The table below lists the effective electron mass and ionisation energy of 14 single layers. All values were calculated with r2SCAN+rVV10 in VASP. The geometries used here come from an earlier relaxation with PBE+D3(BJ), not with the method that produced the tabulated values.

<table>
<tr><th>crystal</th><th>electron mass (mₑ)</th><th>ionisation energy (eV)</th></tr>
<tr><td>BiSbTe2Se</td><td>0.14</td><td>5.292</td></tr>
<tr><td>Sb2TeSeS</td><td>0.15</td><td>5.264</td></tr>
<tr><td>Ga2InSe2S</td><td>0.22</td><td>6.189</td></tr>
<tr><td>WS2</td><td>0.31</td><td>5.887</td></tr>
<tr><td>InBrO</td><td>0.36</td><td>7.555</td></tr>
<tr><td>Ta2Se5</td><td>0.38</td><td>6.420</td></tr>
<tr><td>Hf2SeS3</td><td>0.41</td><td>6.271</td></tr>
<tr><td>WSeS</td><td>0.41</td><td>5.563</td></tr>
<tr><td>CdI2</td><td>0.47</td><td>6.614</td></tr>
<tr><td>MoS2</td><td>0.47</td><td>6.135</td></tr>
<tr><td>MoSeS</td><td>0.53</td><td>5.774</td></tr>
<tr><td>GaS</td><td>0.56</td><td>6.544</td></tr>
<tr><td>Mg4H2O5</td><td>0.87</td><td>3.888</td></tr>
<tr><td>AuI</td><td>1.22</td><td>5.091</td></tr>
</table>

Within this table, the effective electron mass and the ionisation energy look unrelated.